For 21 films with (11-20) faces, the electron affinity, ionisation energy and band gap were calculated at the LDA level using CP2K. The results are collected in the following table. The geometries used here come from an earlier relaxation with r2SCAN.

```
crystal            crystal structure    film  electron affinity (eV)  ionisation energy (eV)  band gap (eV)
Al2O3(11-20)                     R3m   6.0 Å                   2.868                    6.88            4.0
AlBN2(11-20)                    P3m1   5.7 Å                   2.889                    5.34            2.4
ZnS(11-20)                       R3m   3.8 Å                   3.207                    6.23            3.0
CdPbSeS(11-20)                   R3m   8.1 Å                   3.668                    5.04            1.4
Al3Ga2As5(11-20)                 R3m   4.0 Å                   3.761                    5.56            1.8
ScGaCu2O4(11-20)               P-3m1   4.6 Å                   3.959                    4.73            0.8
GaAlN2(11-20)                    R3m   6.3 Å                   3.964                    5.98            2.0
Mg2PCl(11-20)                  P-6m2  11.2 Å                   4.059                    5.16            1.1
ZnCdHgTe3(11-20)                P3m1   9.0 Å                   4.085                    5.32            1.2
In3P2N(11-20)                   P3m1   3.9 Å                   4.087                    5.64            1.6
AlGa2As3(11-20)                 P3m1   8.0 Å                   4.104                    5.16            1.1
MgCdS2(11-20)                    R3m   8.1 Å                   4.146                    6.37            2.2
ZnHg4Te5(11-20)                  R3m   9.1 Å                   4.242                    5.18            0.9
RbSbF6(11-20)                    R-3   3.9 Å                   4.336                    9.76            5.4
GeSn5C4(11-20)                   R3m   3.7 Å                   4.406                    5.16            0.8
CdPb4Te4S(11-20)                 R3m   6.6 Å                   4.539                    4.78            0.2
Ga5Sb2As2P(11-20)                R3m   6.2 Å                   4.837                    5.07            0.2
Al2InBP4(11-20)                 P3m1   5.6 Å                   4.905                    5.20            0.3
GaAgO2(11-20)                   R-3m   7.5 Å                   4.987                    5.63            0.6
NaSbO3(11-20)                    R-3  10.7 Å                   5.171                    7.14            2.0
AlInO3(11-20)                    R3m  11.4 Å                   5.186                    6.72            1.5
```

The ionisation energy and the band gap tend to rise together: where the ionisation energy is higher, the band gap is usually larger too. An exception: GaAgO2(11-20) has a higher ionisation energy than CdPbSeS(11-20) (5.63 eV and 5.04 eV), but the band gap of GaAgO2(11-20), 0.6 eV, is smaller than that of CdPbSeS(11-20), 1.4 eV.